**Calculated mean nearest-neighbour distance, electron affinity and ionisation energy for sheets that contain tellurium**

This table contains calculated values of the mean nearest-neighbour distance, electron affinity and ionisation energy for 11 sheets that contain tellurium. The calculations were made with PBE in VASP 6.6.1.

| crystal | mean nearest-neighbour distance (Å) | electron affinity (eV) | ionisation energy (eV) |
|---|---|---|---|
| Ge6TeS5 | 2.45 | 3.34 | 4.6 |
| Mo3Te2Se4 | 2.59 | 3.78 | 5.1 |
| In2TeSe | 2.78 | 3.83 | 5.2 |
| CuTe2Cl | 2.45 | 4.25 | 5.1 |
| Cu2Te4BrCl | 2.46 | 4.26 | 5.2 |
| In4Te2SeS | 2.73 | 4.37 | 5.6 |
| ZrHf2TeSe4S | 2.66 | 4.93 | 5.1 |
| Y2Te2S | 2.96 | 4.97 | 5.7 |
| InSbTeSe2 | 2.88 | 4.99 | 5.2 |
| Bi4Te3S3 | 2.88 | 5.06 | 5.6 |
| Zr2Hf2TeSe3S4 | 2.61 | 5.07 | 5.5 |

Crystals with a larger mean nearest-neighbour distance tend to have a higher ionisation energy as well. ZrHf2TeSe4S does not follow this tendency. Compared with Cu2Te4BrCl, it has the larger mean nearest-neighbour distance (2.66 Å against 2.46 Å), but the lower ionisation energy (5.1 eV against 5.2 eV).